Calculations with r2SCAN in VASP 6.6.1 were carried out for 10 crystals of three elements, and the resulting formation energy and density of states near the Fermi level are collected in the table. The mean atomic mass in the table is not a result of the calculations but follows directly from the formula.

| crystal | structure | formation energy (eV/atom) | DOS within 0.2 eV of the Fermi level (states/eV per atom) | mean atomic mass (u) |
|---|---|---|---|---|
| NaAg3H4 | Pmmm | 0.207 | 0.0 | 43.83 |
| TiAl6W | C2/m | −0.334 | 0.2 | 49.20 |
| NbNF | Pmn2_1 | −1.899 | 0.3 | 41.97 |
| MgGeSb2 | R3m | −0.029 | 0.3 | 85.11 |
| Nb2SiC | Pmc2_1 | −0.260 | 0.3 | 56.48 |
| HfTaSi | P4/nmm | −0.691 | 0.4 | 129.17 |
| VW2Si3 | Cm | −0.222 | 0.5 | 83.81 |
| HgZnTe2 | R-3m | −0.128 | 0.6 | 130.29 |
| Al3InSb4 | Pmm2 | 0.085 | 0.6 | 85.35 |
| HfNi2Sb | P6_3/mmc | −0.555 | 0.7 | 104.41 |

The lowest density of states near the Fermi level is obtained for NaAg3H4 (0.0 states/eV per atom) and the highest density of states near the Fermi level for HfNi2Sb (0.7 states/eV per atom). Density of states near the Fermi level and mean atomic mass follow each other loosely: the crystals with a higher density of states near the Fermi level are mostly those with a higher mean atomic mass.

A counterexample is given by NbNF and TiAl6W. Although NbNF has the higher density of states near the Fermi level (0.3 states/eV per atom against 0.2 states/eV per atom), a lower mean atomic mass is obtained for it (41.97 u against 49.20 u). The same is seen when Al3InSb4 is compared with HfTaSi. Although the density of states near the Fermi level of Al3InSb4 is higher (0.6 states/eV per atom vs. 0.4 states/eV per atom), the mean atomic mass of Al3InSb4 is lower, at 85.35 u compared with 129.17 u for HfTaSi. A mean density of states near the Fermi level of 0.5 states/eV per atom is obtained for the 3 crystals that contain antimony, compared with 0.3 states/eV per atom for the others.